# Calculated density, lattice parameter a and lattice parameter b for crystals of space group Pmmm that contain selenium

For 11 crystals of space group Pmmm that contain selenium, we calculated the density, lattice parameter a and lattice parameter b with r2SCAN, running the unnamed code. Here is what came out.

| crystal | density (g/cm³) | a (Å) | b (Å) |
|---|---|---|---|
| Cd2Hg2Te3Se | 8.354 | 4.2426 | 5.98 |
| Cd2Pb2Te3Se | 7.573 | 4.3725 | 6.30 |
| Zn2Pb2Te3Se | 7.389 | 4.2658 | 6.18 |
| SnPb3Se2S2 | 7.235 | 4.2770 | 6.03 |
| Sn2Pb2Te3Se | 7.154 | 4.4950 | 6.39 |
| Ge2Pb2Te3Se | 7.110 | 4.3665 | 6.25 |
| Zr3HfSe8 | 6.362 | 4.8673 | 6.59 |
| Sn4Se3S | 5.805 | 4.2188 | 5.98 |
| Ca3PbSe4 | 4.919 | 4.2377 | 6.02 |
| Ca3SnSe4 | 4.317 | 4.2165 | 5.98 |
| Ca3GeSe4 | 4.161 | 4.1520 | 5.88 |

- Where the lattice parameter a is larger, the lattice parameter b is usually larger too.
- A case that breaks the pattern is Cd2Hg2Te3Se next to Ca3PbSe4. Its lattice parameter a is larger, 4.2426 Å compared with 4.2377 Å, and still its lattice parameter b is smaller, 5.98 Å compared with 6.02 Å.
- Zr3HfSe8 comes out on top for lattice parameter b with 6.59 Å, while Ca3GeSe4 sits at the bottom with 5.88 Å.
- For Ca3GeSe4 5.88 Å, Ca3SnSe4 5.98 Å, Ca3PbSe4 6.02 Å, with one element swapped for the next one down the group, the lattice parameter b increases step by step.